Below are density of states near the Fermi level, formation energy and mean nearest-neighbour distance for 6 crystals of space group I4/mmm that contain nitrogen. These are calculated values, obtained with PBEsol in SIESTA.

| crystal | DOS within 0.2 eV of the Fermi level (states/eV per atom) | formation energy (eV/atom) | mean nearest-neighbour distance (Å) |
|---|---|---|---|
| Zr2Ti3N5 | 0.411 | -2.111 | 2.13 |
| Ti3CN2 | 0.342 | -1.807 | 2.11 |
| Hf2Ti3N5 | 0.400 | -2.144 | 2.13 |
| LaN2 | 0.645 | -1.277 | 1.70 |
| Ti3Mo2N5 | 0.512 | -1.517 | 2.11 |
| Ti3Nb2N5 | 0.421 | -1.866 | 2.12 |

Where the formation energy is higher, the mean nearest-neighbour distance is mostly smaller.